Below are 14 crystals of space group Imm2 that contain arsenic with their lattice parameter a and band gap. All values were calculated in CP2K 2026.2 at the LDA level.

\begin{tabular}{lrr}
\hline
crystal & a (Å) & band gap (eV) \\
\hline
GaB3As2N2 & 3.05 & 0.16 \\
AlIn2As2N & 3.78 & 0.00 \\
In5Sb3As2 & 4.46 & 0.00 \\
GaIn2As3 & 4.17 & 0.00 \\
Al5Sb3As2 & 4.18 & 1.00 \\
In3Sb2As & 4.48 & 0.00 \\
Ga5SbAs2P2 & 3.98 & 0.45 \\
AlIn2AsP2 & 4.08 & 0.98 \\
In5AsP4 & 4.16 & 0.28 \\
In3AsP2 & 4.18 & 0.17 \\
Al5SbAs2P2 & 3.99 & 0.96 \\
B5SbAs2P2 & 3.34 & 0.47 \\
GaIn4SbAs4 & 4.29 & 0.00 \\
AlB3As2N2 & 3.03 & 0.00 \\
\hline
\end{tabular}

Sorting by lattice parameter a does not put the band gap in any recognisable order.